For 10 crystals that contain sulfur, we calculated the formation energy and minimum direct gap with PBE+D3, running CP2K 2026.2. Here is what came out.

| crystal | formation energy (eV/atom) | minimum direct gap (eV) |
|---|---|---|
| Ca5S4O (I4/mmm) | −2.3498 | 2.40 |
| NaLaS2 (I4_1/amd) | −2.0164 | 2.30 |
| Al2CuAgS4 (I-4) | −0.9070 | 1.67 |
| Ba2S3 (I4_1md) | −1.7835 | 1.45 |
| AuSbSeS (R3m) | −0.0500 | 1.44 |
| GeS2 (P4_2/nmc) | −0.3789 | 1.15 |
| Sn3SeS5 (P3m1) | −0.4133 | 1.03 |
| BiSbS3 (Cm) | −0.3177 | 0.53 |
| BiSb3S6 (R3m) | −0.2875 | 0.30 |
| Sb4Te3Se2S (Cm) | −0.2098 | 0.16 |

Ca5S4O comes out on top for minimum direct gap with 2.40 eV, while Sb4Te3Se2S sits at the bottom with 0.16 eV. As a rough rule here, the larger the minimum direct gap, the lower the formation energy. Compare AuSbSeS with BiSbS3. The minimum direct gap is larger for AuSbSeS (1.44 eV against 0.53 eV), but the formation energy of AuSbSeS is higher (−0.0500 eV/atom against −0.3177 eV/atom). Ba2S3 and AuSbSeS have almost the same minimum direct gap (1.45 eV and 1.44 eV), but their formation energy differs clearly, −1.7835 eV/atom against −0.0500 eV/atom.